Computed ionisation energy, minimum direct gap and electron affinity for films that contain arsenic

Here are the ionisation energy, minimum direct gap and electron affinity of 8 films that contain arsenic, as obtained from LAK calculations with VASP. The crystal structures were relaxed with PBE beforehand, and these calculations use those geometries.

```
crystal             crystal structure    film  ionisation energy (eV)  minimum direct gap (eV)  electron affinity (eV)
Al2SbAs(11-20)                    R3m   6.3 Å                   5.260                    0.435                   4.837
AlGaIn2As4(010)                    Cm   6.3 Å                   5.326                    1.000                   4.500
AlAs(110)                 zinc blende  10.1 Å                   5.672                    1.833                   4.270
In5Sb3As2(100)                  I-4m2   9.2 Å                   4.830                    0.906                   3.924
GaIn4Sb3As2(11-20)                R3m   9.0 Å                   4.901                    0.984                   3.918
Ga3SbAs2(11-20)                  P3m1   8.4 Å                   5.032                    1.349                   3.790
AlInAsP(11-20)                    R3m   8.2 Å                   5.620                    2.027                   3.782
Al2AsP(11-20)                    P3m1   9.9 Å                   5.892                    2.414                   3.630
```

Al2AsP(11-20) sits at the low end with an electron affinity of 3.630 eV, and Al2SbAs(11-20) at the high end with 4.837 eV. There is a tendency for the minimum direct gap to be smaller where the electron affinity is larger. AlGaIn2As4(010) has a larger electron affinity than In5Sb3As2(100) (4.500 eV vs. 3.924 eV), yet the minimum direct gap of AlGaIn2As4(010) is larger: 1.000 eV vs. 0.906 eV.